Films with (10-10) faces: work function and mean nearest-neighbour distance

Listed below are 10 films with (10-10) faces. For each, the work function and mean nearest-neighbour distance were obtained by calculation with LDA in SIESTA 5.4.2.

```
crystal           crystal structure                             film  work function (eV)  mean nearest-neighbour distance (Å)
WN(10-10)                  wurtzite                            5.1 Å                5.17                                 1.91
SiC(10-10)                NiAs type                            7.4 Å                6.15                                 1.98
Ta2NbN3(10-10)                    –            9 Å, N at the surface                4.63                                 2.03
GeSnF(10-10)                      –  8 Å, H-capped, F at the surface                7.00                                 2.09
NiSb(10-10)               NiAs type                           10.3 Å                4.61                                 2.51
CuSn(10-10)               NiAs type                           10.7 Å                4.46                                 2.55
Nb3Re2Mo4(10-10)                  –          12 Å, Re at the surface                4.20                                 2.58
CrTe(10-10)                       –          10 Å, Te at the surface                4.68                                 2.74
Al(10-10)                  P6_3/mmc                            7.4 Å                4.02                                 2.80
Pb(10-10)                       hcp                           17.9 Å                3.77                                 3.37
```

The largest work function in the table belongs to GeSnF(10-10), with 7.00 eV, and the smallest to Pb(10-10), with 3.77 eV. The work function and the mean nearest-neighbour distance tend to move in opposite directions across the table. The tendency does not hold for GeSnF(10-10) and WN(10-10). With a work function of 7.00 eV, GeSnF(10-10) exceeds WN(10-10) (5.17 eV), but the mean nearest-neighbour distance of GeSnF(10-10), 2.09 Å, is larger than that of WN(10-10), 1.91 Å. Another case of this kind concerns CrTe(10-10) and NiSb(10-10). Although the work function of CrTe(10-10) (4.68 eV) is larger than that of NiSb(10-10) (4.61 eV), the mean nearest-neighbour distance of CrTe(10-10), 2.74 Å, is larger than the 2.51 Å found for NiSb(10-10).